So we have 11 crystals of space group P2_1/c. For each, the table shows the mean nearest-neighbour distance, net spin moment per atom and density, calculated with PBE. The code was the unnamed code.

| crystal | mean nearest-neighbour distance (Å) | net moment per atom (μB) | density (g/cm³) |
|---|---|---|---|
| LiCoF4 | 1.9273 | 0.7 | 3.47 |
| Ba2CoH6O6 | 1.2760 | 0.2 | 4.37 |
| TiVO4 | 1.9216 | 0.2 | 4.37 |
| VO2 | 1.9299 | 0.3 | 4.91 |
| Y2TiNiO6 | 2.0351 | 0.2 | 5.54 |
| TiRuO4 | 1.9862 | 0.1 | 6.01 |
| LiLa2RuO6 | 2.0712 | 0.3 | 6.33 |
| La2NiSnO6 | 2.1565 | 0.2 | 6.90 |
| TiTaO4 | 2.0086 | 0.2 | 7.06 |
| La2CoRuO6 | 2.1022 | 0.5 | 7.06 |
| Gd2LuScO6 | 2.1596 | 1.4 | 7.81 |

For the density, the two ends are Gd2LuScO6 at 7.81 g/cm³ and LiCoF4 at 3.47 g/cm³. Put the density next to the mean nearest-neighbour distance. Mostly, when one goes up, so does the other. Here's an exception. The density of TiTaO4, 7.06 g/cm³, is higher than the 6.33 g/cm³ of LiLa2RuO6. Even so, the mean nearest-neighbour distance of TiTaO4 is smaller: 2.0086 Å, where LiLa2RuO6 has 2.0712 Å. Now group them. Crystals that contain lanthanum: 3 of them, mean density 6.76 g/cm³. All the others: mean density 5.44 g/cm³.